# Calculated volume per atom and net spin moment per atom for crystals that contain iron

Calculations with PBEsol in VASP gave the volume per atom and net spin moment per atom for 14 crystals that contain iron, which are tabulated below. The column for mean atomic mass followed from the composition alone and did not depend on the calculations. The calculations did not show that all of the crystals can be prepared. Some of them exist only on paper.

```
crystal               mean atomic mass (u)  volume per atom (Å³)  net moment per atom (μB)
Fe3Co2Pt7 (P-4m2)                   137.58                13.570                      1.24
In8CdFe (C222)                      108.68                24.110                      0.17
FeSb3 (Im-3)                        105.28                23.118                      0.24
Fe4Co2NiPd (P4mm)                    63.29                11.544                      1.92
MnFe2Co2Ni7 (P-4m2)                  57.95                10.653                      1.32
MnFe5Co2Ni2 (P4/mmm)                 56.94                10.943                      1.88
Mn2Fe3Co (P-3m1)                     56.06                10.767                      1.77
LaFe2BiO6 (P4/mmm)                   55.56                11.030                      0.56
InFeO3 (P6_3/mmc)                    43.73                11.180                      0.55
TaNbFe2O8 (Imm2)                     42.79                11.123                      0.83
MnFeO2 (C2/m)                        35.70                 9.919                      0.00
NbFeO4 (Cmcm)                        35.46                12.788                      0.80
ZnFe4GeO8 (F-43m)                    34.96                10.521                      1.29
FeCo2NiB4 (Amm2)                     34.46                 7.663                      0.04
```

Across the table, the mean atomic mass and the volume per atom mostly increased together. The tendency did not hold for MnFe2Co2Ni7 compared with NbFeO4: with a higher mean atomic mass (57.95 u against 35.46 u), MnFe2Co2Ni7 had a smaller volume per atom, 10.653 Å³ against 12.788 Å³. Among these crystals, the volume per atom was largest for In8CdFe, with 24.110 Å³, and smallest for FeCo2NiB4, with 7.663 Å³.